**Table of Young's modulus and Poisson's ratio for crystals of space group P2**

Listed here are 14 crystals of space group P2 with their Young's modulus and Poisson's ratio, calculated at the PET-OMAD-S level using UPET.

<table>
<tr><th>crystal</th><th>Young's modulus (GPa)</th><th>Poisson's ratio</th></tr>
<tr><td>In7Cu2Ag2Au</td><td>27.1</td><td>0.437</td></tr>
<tr><td>AgAu2PdSn16</td><td>30.0</td><td>0.416</td></tr>
<tr><td>CuAu3Sn2Sb2</td><td>64.0</td><td>0.381</td></tr>
<tr><td>CdHgW2O8</td><td>76.1</td><td>0.393</td></tr>
<tr><td>CaZnW2O8</td><td>80.5</td><td>0.383</td></tr>
<tr><td>TaAl2BiO8</td><td>225.3</td><td>0.296</td></tr>
<tr><td>Hf3WSi5Ge3</td><td>240.5</td><td>0.223</td></tr>
<tr><td>ZrTiTaSi6</td><td>241.2</td><td>0.223</td></tr>
<tr><td>Ti3WSi5Ge3</td><td>259.4</td><td>0.208</td></tr>
<tr><td>ZrTaVSi6</td><td>267.2</td><td>0.215</td></tr>
<tr><td>ZrTaMoSi6</td><td>276.1</td><td>0.219</td></tr>
<tr><td>HfTiWSi6</td><td>277.3</td><td>0.213</td></tr>
<tr><td>Sc6AlInN8</td><td>337.1</td><td>0.224</td></tr>
<tr><td>Ta3Mo3CN5</td><td>472.2</td><td>0.262</td></tr>
</table>

At 0.437, the Poisson's ratio of In7Cu2Ag2Au is the highest in the set. The lowest Poisson's ratio belongs to Ti3WSi5Ge3, with 0.208. The table shows a general trend of lower Poisson's ratios in crystals with higher Young's moduli. The tendency does not hold for Ta3Mo3CN5 and Ti3WSi5Ge3. The Young's modulus is 472.2 GPa for Ta3Mo3CN5 and 259.4 GPa for Ti3WSi5Ge3, so it is higher for Ta3Mo3CN5, whereas the Poisson's ratio of Ta3Mo3CN5 (0.262) is higher than that of Ti3WSi5Ge3 (0.208). Another case I found runs against the trend as well. For Sc6AlInN8 the Young's modulus is 337.1 GPa and for ZrTaVSi6 it is 267.2 GPa, so Sc6AlInN8 has the higher Young's modulus. Even so, the Poisson's ratio of Sc6AlInN8, 0.224, is higher than that of ZrTaVSi6, 0.215.